For this table we calculated the shear modulus, maximum zone-centre phonon frequency without LO shift and minimum optical phonon frequency of 11 crystals of four elements, using PET-MAD-S 1.6+D3(BJ) as implemented in UPET.

| crystal | shear modulus (GPa) | max. phonon at Γ, no LO shift (cm⁻¹) | min. optical phonon at Γ (cm⁻¹) |
|---|---|---|---|
| ZnCdAsI (R3m) | 12 | 268.37 | 43 |
| Mg5Hg2Te6Se (Imm2) | 14 | 294.36 | 18 |
| In8Te2Se5S (P3m1) | 15 | 256.27 | 12 |
| ZnHg3SeS3 (Pm) | 16 | 297.33 | 20 |
| GeSnSe3S (P3m1) | 18 | 341.86 | 26 |
| BiSb3Te4S2 (Cm) | 18 | 230.92 | 25 |
| Mg2Zn3SeS4 (R3m) | 26 | 413.18 | 39 |
| WMoSe2S2 (P-6m2) | 44 | 426.31 | 30 |
| Na2MoSnO6 (R-3) | 53 | 893.57 | 66 |
| AlGa3P2N2 (Cm) | 72 | 672.65 | 112 |
| Sc2GaIn3N6 (Cm) | 111 | 646.15 | 69 |

On the whole, shear modulus and maximum zone-centre phonon frequency without LO shift rise together here: a higher shear modulus usually comes with a higher maximum zone-centre phonon frequency without LO shift. One exception is BiSb3Te4S2. Its shear modulus is higher than that of Mg5Hg2Te6Se (18 GPa against 14 GPa), yet its maximum zone-centre phonon frequency without LO shift is lower (230.92 cm⁻¹ against 294.36 cm⁻¹).

A further case is Sc2GaIn3N6 compared with Na2MoSnO6. Here Sc2GaIn3N6 has the higher shear modulus, 111 GPa against 53 GPa, and still its maximum zone-centre phonon frequency without LO shift (646.15 cm⁻¹) is lower than that of Na2MoSnO6 (893.57 cm⁻¹). Of all entries, ZnCdAsI has the lowest shear modulus and Sc2GaIn3N6 the highest, at 12 GPa and 111 GPa respectively.